# Maximum atomic spin moment and gap between filled and empty levels of copper-doped crystals that contain fluorine

The maximum atomic spin moment and gap between filled and empty levels of 6 copper-doped crystals that contain fluorine, calculated at the r2SCAN level with VASP, are listed in the table.

| crystal | crystal structure | defect | max. spin moment of an atom (μB) | gap between filled and empty levels (eV) |
|---|---|---|---|---|
| KMgF3 | cubic perovskite | Cu-doped, cell of 40 atoms | 0.8 | 0.000 |
| KMnF3 | cubic perovskite | Cu-doped, cell of 40 atoms | 4.6 | 0.000 |
| CsMnF3 | cubic perovskite | Cu-doped, cell of 30 atoms | 4.6 | 0.000 |
| Cs2MgZnF6 | Fm-3m | Cu-doped, cell of 40 atoms | 0.8 | 1.381 |
| Cd2HgF6 | P-3m1 | Cu-doped, cell of 36 atoms | 0.8 | 1.428 |
| BeF2 | P6_222 | Cu-doped, cell of 27 atoms | 0.8 | 2.386 |

Crystals with a larger maximum atomic spin moment tend to show a smaller gap between filled and empty levels.